In the table, 8 crystals with the rock-salt structure are listed together with their density and lattice parameter a, obtained from PBE+D3(BJ) calculations performed in CP2K. The column of mean atomic mass is given for reference and follows from the formula alone.

\begin{tabular}{lrrr}
\hline
crystal & density (g/cm³) & mean atomic mass (u) & a (Å) \\
\hline
InN & 8.3 & 64.41 & 4.691 \\
LuN & 11.9 & 94.49 & 4.724 \\
MgS & 2.7 & 28.18 & 5.198 \\
InP & 5.9 & 72.90 & 5.480 \\
AgCl & 5.6 & 71.66 & 5.528 \\
SnP & 5.8 & 74.84 & 5.555 \\
InTe & 6.7 & 121.21 & 6.206 \\
KBr & 2.8 & 59.50 & 6.590 \\
\hline
\end{tabular}

When the crystals are compared in pairs, the one with the higher density usually also has the higher mean atomic mass. This does not hold for InN compared with SnP. With a higher density, 8.3 g/cm³ versus 5.8 g/cm³, InN nonetheless has a lower mean atomic mass, 64.41 u versus 74.84 u. Heavier atoms are found in SnP than in InN, yet SnP has the lower density. The cause is the volume per atom, which is 21.4 Å³ for SnP and 12.9 Å³ for InN. Of the crystals listed, LuN has the highest density, 11.9 g/cm³, and MgS has the lowest density, 2.7 g/cm³.